**Calculated volume per atom and bulk modulus of crystals that contain magnesium**

The following values are calculated, not measured: volume per atom and bulk modulus for 10 crystals that contain magnesium, obtained with PET-MAD-S 1.6 in UPET.

| crystal | structure | volume per atom (Å³) | bulk modulus (GPa) |
|---|---|---|---|
| MgHfB4 | Immm | 9.741 | 162 |
| MgO | P6_3/mmc | 10.999 | 135 |
| MgO | zinc blende | 11.904 | 122 |
| MgPt3N3F3 | Pm | 13.509 | 100 |
| Mg3Al4 | C2/m | 18.381 | 55 |
| MgIn2As2 | R-3m | 24.843 | 55 |
| Mg5Cd3Se3S5 | Cm | 24.938 | 55 |
| MgScS2I | I-4m2 | 26.824 | 52 |
| Mg2PBr | P3m1 | 22.866 | 51 |
| MgSn2Sb2 | R-3m | 28.502 | 42 |

The volume per atom and the bulk modulus broadly move in opposite directions. Crystals with a larger volume per atom mostly have a lower bulk modulus. This does not hold for Mg5Cd3Se3S5 and Mg2PBr. Although the volume per atom of Mg5Cd3Se3S5 is larger (24.938 Å³ compared with 22.866 Å³), its bulk modulus is higher (55 GPa compared with 51 GPa). MgHfB4 shows the smallest volume per atom (9.741 Å³), and MgSn2Sb2 the largest (28.502 Å³).